**Calculated volume per atom and maximum atomic spin moment for crystals that contain oxygen**

Unnamed-code calculations at the PBEsol level gave the volume per atom and maximum atomic spin moment of the 18 crystals that contain oxygen listed here.

| crystal | structure | volume per atom (Å³) | max. spin moment of an atom (μB) |
|---|---|---|---|
| RuWO5 | P4/mmm | 17.057 | 0.55 |
| SrReTeO6 | P312 | 14.687 | 0.57 |
| LaGdCuO4 | Cmmm | 13.238 | 6.77 |
| Sr3Fe2CuO6 | P4/mmm | 12.830 | 2.49 |
| Sr2FeTeO6 | I4/m | 12.661 | 3.43 |
| LaSc2RuO6 | R3 | 12.359 | 0.59 |
| Sr2NbRuO6 | I4/m | 12.335 | 0.57 |
| BaCaRu2O6 | P4/mmm | 12.049 | 0.87 |
| La2MnGaO6 | R-3 | 11.720 | 3.31 |
| SrCaRu2O6 | P4/nbm | 11.559 | 0.81 |
| SrCaRu2O6 | I-42m | 11.549 | 0.82 |
| SrTi3O6 | P4/mmm | 11.328 | 1.42 |
| BaSrMn2O6 | Fm-3m | 11.275 | 2.37 |
| Pr2TiNiO6 | Fm-3m | 11.255 | 2.03 |
| TiTaO4 | I4_1md | 11.112 | 0.40 |
| ZnFeO2 | P4/mmm | 9.748 | 3.40 |
| ZnNi2O4 | I4_1/a | 9.680 | 0.75 |
| MgCo3O4 | P2/m | 8.941 | 2.35 |

The volume per atom does not follow the maximum atomic spin moment in any clear way here.